### Results for crystals that contain iron: mean nearest-neighbour distances

This table collects calculated values of mean nearest-neighbour distances for 10 crystals that contain iron. The calculations used PET-OMat-S as implemented in UPET. The mean atomic mass in the table comes from the chemical formula, not from the calculations.

```json
[
  {"crystal": "FeCoSb4", "structure": "Fdd2", "mean atomic mass (u)": 100.30, "mean nearest-neighbour distance (Å)": 2.56},
  {"crystal": "AlFeBiAsO6", "structure": "R3", "mean atomic mass (u)": 46.27, "mean nearest-neighbour distance (Å)": 1.89},
  {"crystal": "Mn3Fe5", "structure": "Im-3m", "mean atomic mass (u)": 55.50, "mean nearest-neighbour distance (Å)": 2.44},
  {"crystal": "CaFeCoBi2", "structure": "I-4m2", "mean atomic mass (u)": 114.56, "mean nearest-neighbour distance (Å)": 2.83},
  {"crystal": "Ta2MnFeO8", "structure": "Cm", "mean atomic mass (u)": 50.06, "mean nearest-neighbour distance (Å)": 1.91},
  {"crystal": "Fe2Ni3Pd2Ir", "structure": "Pmm2", "mean atomic mass (u)": 86.60, "mean nearest-neighbour distance (Å)": 2.53},
  {"crystal": "Al4FeHgSe8", "structure": "F-43m", "mean atomic mass (u)": 71.15, "mean nearest-neighbour distance (Å)": 2.55},
  {"crystal": "MnFe3", "structure": "Pmma", "mean atomic mass (u)": 55.62, "mean nearest-neighbour distance (Å)": 2.42},
  {"crystal": "Fe6SiSn2", "structure": "P-62m", "mean atomic mass (u)": 66.73, "mean nearest-neighbour distance (Å)": 2.41},
  {"crystal": "Sc3FeC4", "structure": "Immm", "mean atomic mass (u)": 29.84, "mean nearest-neighbour distance (Å)": 1.87}
]
```

The mean atomic mass broadly follows the mean nearest-neighbour distance. One exception is Mn3Fe5. Its mean nearest-neighbour distance of 2.44 Å exceeds the 2.41 Å of Fe6SiSn2, but its mean atomic mass (55.50 u) is lower than that of Fe6SiSn2 (66.73 u). Of all crystals in the table, CaFeCoBi2 has the largest mean nearest-neighbour distance, at 2.83 Å. The smallest mean nearest-neighbour distance belongs to Sc3FeC4, at 1.87 Å.